Here we consider 6 crystals of space group I4/mmm and report their mean nearest-neighbour distance and density of states near the Fermi level, which were calculated at the PBEsol level with VASP.

```
crystal	mean nearest-neighbour distance (Å)	DOS within 0.2 eV of the Fermi level (states/eV per atom)
GdFe2Ge2	2.466	0.996
Nb3Au4	2.822	0.743
LaScGe	2.982	1.280
CsRe2P2	2.648	0.723
V2SeO2	2.159	0.488
Zr4HfN5	2.260	0.322
```

Of all entries, LaScGe shows the highest density of states near the Fermi level and Zr4HfN5 the lowest. A larger mean nearest-neighbour distance generally goes along with a higher density of states near the Fermi level in this set. Among the departures from this tendency is Nb3Au4. Its mean nearest-neighbour distance of 2.822 Å exceeds the 2.466 Å of GdFe2Ge2, whereas its density of states near the Fermi level (0.743 states/eV per atom) is lower than the 0.996 states/eV per atom found for GdFe2Ge2.